Below are 11 crystals of three elements with their band gap, mean nearest-neighbour distance and effective electron mass, all computed at the LDA level using CP2K.

\begin{tabular}{lrrr}
\hline
crystal & band gap (eV) & mean nearest-neighbour distance (Å) & electron mass (mₑ) \\
\hline
AlGa4N5 (I-4m2) & 2.235 & 1.9203 & 0.209 \\
AlInO3 (I4/mcm) & 0.896 & 1.9212 & 0.234 \\
GeSnO3 (Amm2) & 1.267 & 1.9377 & 0.384 \\
Ga2Se3S2 (Cm) & 0.883 & 2.3752 & 0.188 \\
Zn2SnO4 (Imma) & 0.927 & 1.9980 & 0.216 \\
Cd3SeS2 (Imm2) & 0.640 & 2.5273 & 0.073 \\
CsMgCl3 (R-3m) & 4.733 & 2.6855 & 0.408 \\
ZrSi2O6 (C222) & 4.963 & 1.6453 & 0.574 \\
ScInN2 (Pmc2\_1) & 1.817 & 2.0897 & 0.374 \\
ScAlO3 (I4/mcm) & 2.712 & 1.8855 & 1.135 \\
Ca3AsI3 (Pm-3m) & 1.117 & 3.0390 & 0.293 \\
\hline
\end{tabular}

Of all entries, ZrSi2O6 has the largest band gap, at 4.963 eV, and Cd3SeS2 the smallest, at 0.640 eV. Broadly, a larger band gap goes with a larger effective electron mass in this set. Despite a band gap of 2.235 eV, larger than the 1.117 eV of Ca3AsI3, AlGa4N5 has an effective electron mass of 0.209 mₑ, which is smaller than the 0.293 mₑ of Ca3AsI3.